Table of minimum direct gaps for crystals that contain sulfur

Calculated values (M06-SX, VASP) of the minimum direct gaps for 10 crystals that contain sulfur follow. Structures had been relaxed with r2SCAN before these calculations. The mean atomic mass column follows directly from each formula.

```
crystal     structure  mean atomic mass (u)  minimum direct gap (eV)
PtS          P4_2/mmc                113.57                     2.34
In4SeC2S          I-4                 74.29                     1.41
Al2Ag2SeS3         C2                 55.61                     3.12
Ga4SeC2S          I-4                 51.74                     2.35
ZnS          wurtzite                 48.72                     3.58
Be2InCuS4       I-42m                 40.58                     3.19
Be2GaCuS4       I-42m                 34.94                     3.85
Na2Al2SeS3         C2                 34.39                     4.67
Al4SeC2S          I-4                 30.37                     2.44
Be2AlCuS4       I-42m                 29.60                     3.78
```

Where the minimum direct gap is larger, the mean atomic mass is mostly lower. An exception: ZnS, with minimum direct gap 3.58 eV, has a mean atomic mass of 48.72 u, while Al4SeC2S, with minimum direct gap 2.44 eV, has 30.37 u. So ZnS has the larger minimum direct gap, but its mean atomic mass is higher.

The list may include crystals that cannot be made. Such calculations do not decide this, and some entries exist only on paper.